**A comparison of density, volume per atom and formation energy for crystals that contain antimony**

The table below lists the density, volume per atom and formation energy of 11 crystals that contain antimony, all of which were calculated with PBEsol in VASP 6.6.1.

| crystal | structure | density (g/cm³) | volume per atom (Å³) | formation energy (eV/atom) |
|---|---|---|---|---|
| GaIn3SbN3 | Pmm2 | 6.83 | 17.563 | 0.062 |
| Ga5Sb2AsN2 | C2 | 6.06 | 19.042 | −0.122 |
| NiSb2 | Pnnm | 8.11 | 20.637 | −0.242 |
| CuAuBiSb | P3m1 | 11.21 | 21.898 | −0.018 |
| LiAuSb | P4_222 | 8.21 | 21.968 | −0.211 |
| BaTi2Sb2S | P4/mmm | 5.92 | 23.763 | −0.990 |
| AlGa3In2Sb3As3 | Cm | 5.35 | 27.328 | −0.160 |
| InSb2AsTe4Se2 | Imm2 | 6.67 | 27.419 | −0.025 |
| CaZnGeSb2 | P-6m2 | 5.00 | 28.028 | −0.229 |
| BaMg2Sb2 | P4/nmm | 4.84 | 29.485 | −0.622 |
| Al4BiSb3 | Pmm2 | 4.73 | 29.963 | −0.056 |

There is a tendency in the table for a larger volume per atom to go together with a lower density, even if not every crystal fits it. Not all crystals fit this pattern, as the case of CuAuBiSb and GaIn3SbN3 shows: the volume per atom of CuAuBiSb is larger (21.898 Å³ against 17.563 Å³), while its density is higher (11.21 g/cm³ against 6.83 g/cm³).

Density is the mean atomic mass divided by the volume per atom, so a larger volume per atom can be offset by heavier atoms. This is what happens for CuAuBiSb: its average atomic mass is 148 u, compared with 72 u for GaIn3SbN3, which makes it the denser of the two even though its atoms take up more room. Although the volume per atom of CuAuBiSb (21.898 Å³) is almost equal to that of LiAuSb (21.968 Å³), the two crystals differ clearly in density, with 11.21 g/cm³ and 8.21 g/cm³. This type of calculation does not reveal whether each of these crystals can be made, and some of them have only been proposed on paper.